Take 10 point defects in crystals that contain barium. Their distance to the site's neighbours, maximum gap near the Fermi level and change in volume per atom were worked out with r2SCAN in VASP, and that is what the table shows.

```
crystal    crystal structure                      defect  mean distance to neighbours (Å)  max. gap near the Fermi level (eV)  change in volume (%)
BaCu2Se2              I4/mmm   P-doped, cell of 25 atoms                             2.30                                0.49                -0.499
Ba2ZrHfO6              Fm-3m  Sr-doped, cell of 40 atoms                             2.93                                3.93                -0.502
BaAlBO3F2              P-62c                    16.7% La                             2.86                                7.13                -0.681
BaH2                    Pnma  Ca-doped, cell of 24 atoms                             2.64                                3.10                -4.636
BaI2                   P-62m   S-doped, cell of 27 atoms                             3.20                                2.23                -1.821
BaSi2                 P4_332  Rb-doped, cell of 24 atoms                             3.44                                0.22                 0.051
Ba2ZrSnO6             P4/mmm                     16.7% N                             2.11                                2.57                 1.911
BaMg2P2                P-3m1                    11.1% Rb                             3.34                                1.53                 0.319
Ba3Zr2O7              I4/mmm                    7.14% Cl                             2.54                                3.77                 3.913
BaClF                 P4/nmm                       25% O                             2.68                                3.92                 1.154
```

If you try to line up the maximum gaps near the Fermi level against the distances to the site's neighbours, no clear pattern comes out for these crystals. If you split the table, the 4 crystals that contain oxygen come to a mean maximum gap near the Fermi level of 4.35 eV, and the rest to 1.92 eV.